## Computed maximum zone-centre phonon frequency without LO shift, minimum optical phonon frequency and mean nearest-neighbour distance across crystals of space group Immm

The table below lists the maximum zone-centre phonon frequency without LO shift, minimum optical phonon frequency and mean nearest-neighbour distance of 15 crystals of space group Immm. I calculate all values with PBEsol in the unnamed code.

```
crystal	max. phonon at Γ, no LO shift (cm⁻¹)	min. optical phonon at Γ (cm⁻¹)	mean nearest-neighbour distance (Å)
CrB4	962.16	400.9	1.7952
MoB4	881.28	329.9	1.8589
WB4	866.08	312.3	1.8707
TiSi2	315.07	222.1	2.6244
LaCr2B6	835.97	179.6	1.9744
Mn5CoSi6	476.82	117.1	2.3852
Ta6NbC7	664.67	99.8	2.2155
Hf3GeO8	804.44	46.9	1.9769
Na3Ag2Cl5	214.61	36.7	2.7491
Ba3LaBi2	94.77	35.3	3.5162
Hf3WO8	759.38	32.9	2.0312
Sr3Zn4Sb4	152.13	21.3	2.8962
In3Au	153.08	17.3	2.8963
NaLi2F3	430.30	-79.2	2.0200
TaNbSi2	402.11	-80.6	2.5807
```

- On the whole, the mean nearest-neighbour distance falls as the maximum zone-centre phonon frequency without LO shift rises: where the maximum zone-centre phonon frequency without LO shift is higher, the mean nearest-neighbour distance tends to be smaller.
- Against this tendency, Ta6NbC7 has a higher maximum zone-centre phonon frequency without LO shift than NaLi2F3 (664.67 cm⁻¹ against 430.30 cm⁻¹) and yet a larger mean nearest-neighbour distance (2.2155 Å against 2.0200 Å).
- The mean nearest-neighbour distance is largest for Ba3LaBi2, at 3.5162 Å, and smallest for CrB4, at 1.7952 Å.
- With one element going down a group (CrB4 1.7952 Å, MoB4 1.8589 Å, WB4 1.8707 Å), the mean nearest-neighbour distance rises step by step.

A negative phonon frequency in this table stands for an imaginary frequency. It indicates that the structure does not remain stable in this form.